# Results for crystals of two elements (minimum optical phonon frequency, mean nearest-neighbour distance and density)

I calculated the minimum optical phonon frequency, mean nearest-neighbour distance and density of 7 crystals of two elements with Tersoff, using LAMMPS 22 Jul 2025, and the values are collected in the table below. Unlike the other columns, the mean atomic mass needs no calculation. The formula determines it.

| crystal | structure | min. optical phonon at Γ (cm⁻¹) | mean nearest-neighbour distance (Å) | mean atomic mass (u) | density (g/cm³) |
|---|---|---|---|---|---|
| SiGe3 | P2_1/m | 108 | 2.4103 | 61.49 | 4.656 |
| SiGe3 | R-3m | 76 | 2.4167 | 61.49 | 4.655 |
| Si5Ge9 | R3m | 49 | 2.4021 | 56.72 | 4.350 |
| Si3Ge | Imm2 | 133 | 2.3626 | 39.22 | 3.155 |
| SiC | Amm2 | 276 | 1.7787 | 20.05 | 3.077 |
| Si3Ge | Fmm2 | 208 | 2.3591 | 39.22 | 2.970 |
| Si5C3 | P-43m | 410 | 1.9851 | 22.06 | 2.939 |

Where the minimum optical phonon frequency is higher, the mean nearest-neighbour distance is mostly smaller. I'd point out SiGe3 (P2_1/m) and Si5Ge9 as a counterexample. SiGe3 (P2_1/m) has a minimum optical phonon frequency of 108 cm⁻¹ and Si5Ge9 one of 49 cm⁻¹, while their mean nearest-neighbour distances are 2.4103 Å and 2.4021 Å, so the mean nearest-neighbour distance of SiGe3 (P2_1/m) is larger. The spread in minimum optical phonon frequency is set by Si5C3, at 410 cm⁻¹, and Si5Ge9, at 49 cm⁻¹.